### Crystals that contain arsenic: calculated transverse speed of sound and band gap

Calculated values of the transverse speed of sound and band gap are presented for 12 crystals that contain arsenic. The calculations were carried out with GPAW 26.7.0 at the PBEsol level.

| crystal | structure | transverse speed of sound (km/s) | band gap (eV) |
|---|---|---|---|
| CaSbAsO6 | P312 | 3.5 | 3.137 |
| Ba2BiAsO6 | Fm-3m | 3.0 | 1.420 |
| Si2As2O | Cmc2_1 | 2.8 | 0.986 |
| Al2SbAs | Pmn2_1 | 2.9 | 0.784 |
| Li4Mg4BiAs3 | P-43m | 3.0 | 0.586 |
| In4AsP3 | Cm | 2.5 | 0.375 |
| MgGeSbAs | I2_12_12_1 | 2.2 | 0.292 |
| GaInAs2 | P-4m2 | 2.4 | 0.000 |
| CdSnAsP | I2_12_12_1 | 2.3 | 0.000 |
| LiAsSe2 | P4/mmm | 2.6 | 0.000 |
| Al3Ga3SbAs5 | P3m1 | 2.8 | 0.000 |
| Sr3BiAs | Pm-3m | 2.1 | 0.000 |

Among the 3 crystals that contain oxygen, the mean band gap is 1.848 eV. The remaining crystals have a mean of 0.226 eV. On the whole, the data show a positive tendency, with a higher transverse speed of sound mostly found alongside a larger band gap. One exception is MgGeSbAs relative to LiAsSe2. The band gap is 0.292 eV for MgGeSbAs and 0.000 eV for LiAsSe2, but the transverse speed of sound of MgGeSbAs, 2.2 km/s, is lower than the 2.6 km/s of LiAsSe2. The synthesisability of all these crystals cannot be assessed from such calculations, and certain of them are known only as hypothetical structures.